Calculated change in volume per atom and distance to the site's neighbours of point defects in crystals that contain iron

For 14 point defects in crystals that contain iron I computed change in volume per atom and distance to the site's neighbours at the MACE-MPA-0 level in MACE 0.3.16. The table gives the values.

<table>
<tr><th>crystal</th><th>crystal structure</th><th>defect</th><th>change in volume (%)</th><th>mean distance to neighbours (Å)</th></tr>
<tr><td>FePd</td><td>R-3m</td><td>6.25% Ag</td><td>0.37</td><td>2.7301</td></tr>
<tr><td>FeMoSbP</td><td>Pm</td><td>25% W</td><td>0.07</td><td>2.6987</td></tr>
<tr><td>Fe3Ge</td><td>P6_3/mmc</td><td>16.7% Ni</td><td>-0.26</td><td>2.5736</td></tr>
<tr><td>MnFeNi6</td><td>Fm-3m</td><td>Pd-doped, cell of 32 atoms</td><td>1.47</td><td>2.5729</td></tr>
<tr><td>Fe2CoNi2</td><td>Cm</td><td>7.14% Mn</td><td>0.04</td><td>2.5424</td></tr>
<tr><td>FeNi</td><td>Cmmm</td><td>Cr-doped, cell of 36 atoms</td><td>-0.12</td><td>2.5212</td></tr>
<tr><td>Fe2Ni5</td><td>Immm</td><td>20% Co</td><td>0.15</td><td>2.5023</td></tr>
<tr><td>Fe2CoNiB4</td><td>Pm</td><td>25% Al</td><td>18.58</td><td>2.4788</td></tr>
<tr><td>MnFe2Co</td><td>P2/m</td><td>6.25% Ni</td><td>0.04</td><td>2.4750</td></tr>
<tr><td>NbFeO4</td><td>Cmmm</td><td>Cl-doped, +2% biaxial strain in the (001) plane, cell of 24 atoms</td><td>2.07</td><td>2.3346</td></tr>
<tr><td>LiFeP</td><td>P4/nmm</td><td>Cu-doped, cell of 24 atoms</td><td>1.73</td><td>2.3247</td></tr>
<tr><td>TaFeB</td><td>P-62m</td><td>P-doped, cell of 27 atoms</td><td>1.78</td><td>2.2675</td></tr>
<tr><td>FeCoB2</td><td>P2_1/m</td><td>25% Mn</td><td>0.30</td><td>2.1335</td></tr>
<tr><td>BaFeF4</td><td>Cmc2_1</td><td>Ni-doped, cell of 24 atoms</td><td>-1.37</td><td>2.0479</td></tr>
</table>

Of all the crystals, Fe2CoNiB4 with 25% Al has the largest change in volume per atom, at 18.58 %, and Ni-doped BaFeF4 has the smallest, at -1.37 %. The change in volume per atom and the distance to the site's neighbours do not appear to be related in any clear way here. Among the entries, 3 crystals contain boron. Their mean change in volume per atom comes to 6.89 %, while the remaining crystals give 0.38 %.